Below are calculated values of the ionisation energy, minimum direct gap, electron affinity and mean nearest-neighbour distance for 18 films with (100) faces that contain arsenic. The method is PBEsol, and the program is the unnamed code.

```
crystal           crystal structure                    film  ionisation energy (eV)  minimum direct gap (eV)  electron affinity (eV)  mean nearest-neighbour distance (Å)
AlGa4As3P2(100)               I-4m2                   5.9 Å                     5.2                    0.669                     5.0                               2.3885
AlIn4As3P2(100)               I-4m2                   6.3 Å                     5.1                    0.854                     4.7                               2.5321
Ga2In3As5(100)                 Imm2                   6.3 Å                     5.0                    0.570                     4.6                               2.5185
In2BAs3(100)                   Imm2                   5.9 Å                     4.8                    0.425                     4.6                               2.2553
In2CuAsSe2(100)               I-4m2                   8.4 Å                     4.7                    0.322                     4.5                               2.4920
KAg2AsO4(100)                 I-42m                   5.9 Å                     5.3                    0.861                     4.4                               1.9502
Al2InAs2P(100)                I-4m2                   8.1 Å                     5.2                    1.354                     4.3                               2.4306
PaSbAs(100)                       –  9 Å, As at the surface                     4.4                    0.236                     4.2                               2.8735
Al2Ga3Sb4As(100)               Imm2                   4.3 Å                     4.9                    0.773                     4.2                               2.5540
Al2CuAsSe2(100)               I-4m2                   3.9 Å                     4.9                    0.899                     4.0                               2.3751
Ga5Sb3AsP(100)                    –   8 Å, P at the surface                     4.8                    0.760                     4.0                               2.4827
Ga5Sb3As2(100)                    –  8 Å, As at the surface                     4.7                    0.702                     4.0                               2.5180
GaIn2Sb2As(100)                Imm2                   8.8 Å                     4.6                    0.828                     3.9                               2.5817
Ga5SbAs2P2(100)                Imm2                   4.0 Å                     4.7                    0.817                     3.8                               2.3618
In5As4P(100)                    I-4                  14.3 Å                     4.5                    0.720                     3.7                               2.6031
Sr2ZnAsP(100)                Cmc2_1                   6.3 Å                     3.6                    0.275                     3.3                               2.6187
Ba2CdAs2(100)                Cmc2_1                   6.8 Å                     3.5                    0.739                     2.8                               2.8367
La5As4P(100)                   Immm                   4.3 Å                     3.5                    0.974                     2.6                               2.8105
```

As a tendency, the electron affinity is larger in crystals whose ionisation energy is higher. This does not hold for every pair. Compare Al2CuAsSe2(100) with In2CuAsSe2(100). The ionisation energy is higher for Al2CuAsSe2(100) (4.9 eV) than for In2CuAsSe2(100) (4.7 eV). Still, the electron affinity of Al2CuAsSe2(100) is smaller, at 4.0 eV against 4.5 eV. Of all crystals in the table, AlGa4As3P2(100) has the largest electron affinity, at 5.0 eV. The smallest electron affinity belongs to La5As4P(100), at 2.6 eV.